### Ionisation energy, band gap and electron affinity in a set of films with (010) faces

For 9 films with (010) faces, the table lists the ionisation energy, band gap and electron affinity as computed with PBEsol. I ran all calculations in GPAW. Before these calculations, I relaxed the crystal structures with a different method, PBE.

```
crystal,crystal structure,film,ionisation energy (eV),band gap (eV),electron affinity (eV)
TiGeO4(010),Cmmm,13.0 Å,7.8,1.212,6.6
GeO2(010),Pbcn,13.5 Å,7.8,1.254,6.5
Ga2InAs3(010),Imm2,6.2 Å,4.9,0.201,4.7
SnS(010),Pnma,8.1 Å,5.1,1.012,4.1
AlBN2(010),Cm,4.0 Å,4.8,1.113,3.7
Si2N2O(010),Cmc2_1,11.1 Å,6.6,3.080,3.5
AlAuC2N4(010),C2/m,7.9 Å,5.5,2.246,3.3
ZrHfO4(010),Pmmn,3.6 Å,6.3,3.637,2.6
RbAlO2(010),Pna2_1,11.9 Å,4.4,2.614,1.8
```

- At the upper end of the band gap values lies ZrHfO4(010) with 3.637 eV. At the lower end lies Ga2InAs3(010) with 0.201 eV.
- As a rule, though not without exceptions, the crystals with a larger band gap are those whose electron affinity is smaller.
- An exception is found for TiGeO4(010) and Ga2InAs3(010): the band gap of TiGeO4(010) is larger (1.212 eV against 0.201 eV), yet its electron affinity is larger (6.6 eV against 4.7 eV).
- Among the crystals, 5 contain oxygen. Their mean band gap is 2.359 eV, compared with 1.143 eV for the others.